Lattice parameter c, density of states near the Fermi level and volume per atom for a set of crystals with the rutile structure

Table contents: lattice parameter c, density of states near the Fermi level and volume per atom of 14 crystals with the rutile structure, from LDA calculations performed with SIESTA 5.4.2. Mean atomic masses are derived from the formulae and do not result from the calculations.

```
crystal,c (Å),DOS within 0.2 eV of the Fermi level (states/eV per atom),mean atomic mass (u),volume per atom (Å³)
MgSi2,5.2654,0.5,26.8,23.30
MgGe2,5.1673,0.6,56.5,24.38
PbSe2,4.2875,0.9,121.7,30.12
PdF2,3.4577,0.7,48.1,12.73
VSe2,3.3184,0.9,69.6,19.71
NbS2,3.2811,0.5,52.3,19.50
WS2,3.1717,0.5,82.7,17.74
OsO2,3.1690,0.5,74.1,10.33
IrO2,3.1423,0.4,74.7,10.29
RhO2,3.0704,0.6,45.0,10.04
Ti2N,2.9858,0.5,36.6,11.81
CuO2,2.9634,1.0,31.8,9.13
NbO2,2.8793,0.5,41.6,11.48
NiO2,2.8711,1.0,30.2,8.50
```

The lattice parameter c ranges from 2.8711 Å for NiO2 to 5.2654 Å for MgSi2. Crystals with a larger volume per atom tend to have a larger lattice parameter c.

NbO2 deviates from this trend: its volume per atom (11.48 Å³) exceeds that of RhO2 (10.04 Å³), yet its lattice parameter c (2.8793 Å) is smaller than that of RhO2 (3.0704 Å). The 6 crystals that contain oxygen have a mean lattice parameter c of 3.0159 Å, against 3.8669 Å for the remainder.